### Crystals that contain cadmium and their minimum direct gaps

This table collects calculated minimum direct gaps for 15 crystals that contain cadmium, obtained with PBE as implemented in GPAW 26.7.0 with local orbitals. With PBEsol, the crystal structures had been relaxed prior to the calculations reported here. From the formula alone follows the mean atomic mass, so this column is not a calculated result.

```
crystal	structure	mean atomic mass (u)	minimum direct gap (eV)
CdTe	zinc blende	120.00	0.8
MgZnCdO3	P3m1	41.68	0.6
Cd2TeSe	R3m	107.85	0.3
Mg5Cd3S8	P222	44.70	2.4
Cd2TeSe	P3m1	107.85	0.3
CaZnCd2F8	Immm	40.19	3.8
Mg2ZnCdS4	Pm	44.33	2.1
Mg5Cd3S8	P-42m	44.70	2.4
ScAl3Cd2O8	R-3m	34.19	2.5
Mg5Cd3S8	Cmm2	44.70	2.3
CdSe	wurtzite	95.69	0.7
CdSe	zinc blende	95.69	0.6
MgZnCd2F8	Immm	38.87	3.6
Mg5Cd3S8	P-4	44.70	2.5
ZnCdSe2	P3m1	83.93	0.8
```

Taking only the 5 crystals that contain selenium, the mean minimum direct gap comes to 0.5 eV. The remaining crystals give 2.3 eV. Across the table, mean atomic mass and minimum direct gap tend to move in opposite directions: where the mean atomic mass is higher, the minimum direct gap is mostly smaller. This does not hold for Mg5Cd3S8 (P222) and MgZnCdO3. The mean atomic mass of Mg5Cd3S8 (P222) is higher (44.70 u against 41.68 u), while its minimum direct gap is larger (2.4 eV against 0.6 eV).